Calculated minimum direct gap and electron affinity for sheets that contain antimony

Calculations with r2SCAN+D4, run in VASP, gave the minimum direct gap and electron affinity of 8 sheets that contain antimony, which are listed in the table. Before these calculations, the structures were relaxed with r2SCAN+D3(BJ).

```
crystal,form,minimum direct gap (eV),electron affinity (eV)
Sb2Se3,2 layers,0.514,4.9
BiSbTeSe2,2 layers,0.924,4.7
Sb4Te3Se3,single layer,1.055,4.5
BiSbTe2Se,single layer,1.269,4.3
BiSbTe3,2 layers,0.730,4.3
BiSb5Te9,single layer,1.038,4.2
SbBr3,4 layers,2.941,3.9
InSbS,2 layers,1.825,3.7
```

Across the table, the electron affinity was generally smaller for crystals whose minimum direct gap was larger. Comparing Sb4Te3Se3 with BiSbTe3 went against the tendency: the minimum direct gap of Sb4Te3Se3 was larger (1.055 eV against 0.730 eV), yet its electron affinity was larger (4.5 eV against 4.3 eV).